**Net spin moment per atom and degree of spin polarisation near the Fermi level of crystals that contain rhodium from calculation**

Using VASP, we computed the net spin moment per atom and degree of spin polarisation near the Fermi level of 11 crystals that contain rhodium at the r2SCAN level. The results are listed in the table. Structural relaxation had been carried out separately with PBEsol before the properties were computed. The column for the mean atomic mass contains values derived from the chemical formulae, not from the calculations.

\begin{tabular}{lrrrr}
\hline
crystal & structure & net moment per atom (μB) & mean atomic mass (u) & degree of spin polarisation (\%) \\
\hline
Al3CoRh4 & P3m1 & 0.1 & 69 & 2 \\
Al2Co3Rh3 & P-6m2 & 0.9 & 67 & 47 \\
Co2PtRh & R-3m & 1.2 & 104 & 68 \\
MnRh2Ge & Heusler & 1.3 & 83 & 69 \\
CoRh & P3m1 & 1.3 & 81 & 21 \\
GdRh3B & Pm-3m & 1.3 & 95 & 15 \\
CoRh & WC type & 1.3 & 81 & 49 \\
Co2RhIr & P2/m & 1.4 & 103 & 52 \\
CoRh2 & fluorite & 1.4 & 88 & 21 \\
EuRh2As2 & I4/mmm & 1.4 & 102 & 23 \\
Co4Rh & I4/m & 1.7 & 68 & 65 \\
\hline
\end{tabular}

The degree of spin polarisation near the Fermi level does not follow the net spin moment per atom in any clear way across the table. Among the crystals considered, MnRh2Ge has the highest degree of spin polarisation near the Fermi level (69 %), whereas Al3CoRh4 has the lowest degree of spin polarisation near the Fermi level (2 %).